Results for crystals of space group P-62m that contain silicon: elastic constant C33, shear modulus, elastic constant C12 and lattice parameter a

The table below contains 11 crystals of space group P-62m that contain silicon, together with their elastic constant C33, shear modulus, elastic constant C12 and lattice parameter a as calculated in UPET 0.3.1 with PET-OMat-S.

```
crystal,C33 (GPa),shear modulus (GPa),C12 (GPa),a (Å)
NbMoSi,299.7,112,137,6.951
PdWSi,297.8,100,152,6.284
NbCoSi,258.5,91,126,6.185
TaMnSi,251.3,118,88,6.418
TiMoSi,243.8,83,144,6.908
VIrSi,241.1,84,146,6.287
VNiSi,227.3,98,124,6.008
VPtSi,225.1,83,125,6.330
NiRuSi,213.3,64,225,6.591
MnPdSi,192.5,49,119,6.210
VPdSi,176.4,69,108,6.381
```

In this set of crystals, the elastic constant C12 does not follow the lattice parameter a in any recognizable way. The largest lattice parameter a in the table belongs to NbMoSi, at 6.951 Å, and the smallest to VNiSi, at 6.008 Å.

For VNiSi 6.008 Å, VPdSi 6.381 Å, VPtSi 6.330 Å, where one element is replaced by the next one down its group, the lattice parameter a does not follow a single direction. The mean lattice parameter a is 6.252 Å for the 4 crystals that contain vanadium and 6.507 Å for the others.